## A comparison of elastic constant C44 and transverse speed of sound across crystals that contain barium

For 14 crystals that contain barium, the elastic constant C44 and transverse speed of sound were calculated with SevenNet-l3i5 using SevenNet, and the results are gathered in the following table.

```
crystal        structure  C44 (GPa)  transverse speed of sound (km/s)
BaSrHf2O6         P4/mmm         82                               3.5
BaSrHfTiO6         F-43m         89                               3.7
Ba2ScHfO6          Fm-3m         62                               3.2
Ba3PbO             Pm-3m         17                               1.6
BaCu3Ru4O12         Im-3         58                               3.1
BaSrRu2O6         P4/mmm         63                               3.1
BaRuBi2           I4/mmm         12                               1.4
BaMg4Si3          P4/mmm         23                               2.8
BaSr2Hf3O9        P4/mmm         81                               3.6
BaAl2        cubic Laves         17                               2.1
BaSr2Ti3O9         P-3m1         96                               4.3
BaCaSn2O6         P4/mmm         68                               3.7
BaMg2Bi2           P-3m1         13                               1.3
Ba2TiPbO6          Fm-3m         79                               3.3
```

The highest transverse speed of sound in the table is found for BaSr2Ti3O9, namely 4.3 km/s, and the lowest for BaMg2Bi2, namely 1.3 km/s. In most cases, a crystal whose elastic constant C44 is higher than that of another also has the higher transverse speed of sound of the two, though some pairs depart from this pattern. An exception can be seen in BaSrHf2O6 compared with BaCaSn2O6, since BaSrHf2O6 has a higher elastic constant C44 (82 GPa as opposed to 68 GPa) but a lower transverse speed of sound (3.5 km/s as opposed to 3.7 km/s). Averaging the transverse speed of sound separately gives 3.3 km/s for the 10 crystals that contain oxygen and 1.9 km/s for the rest of the table.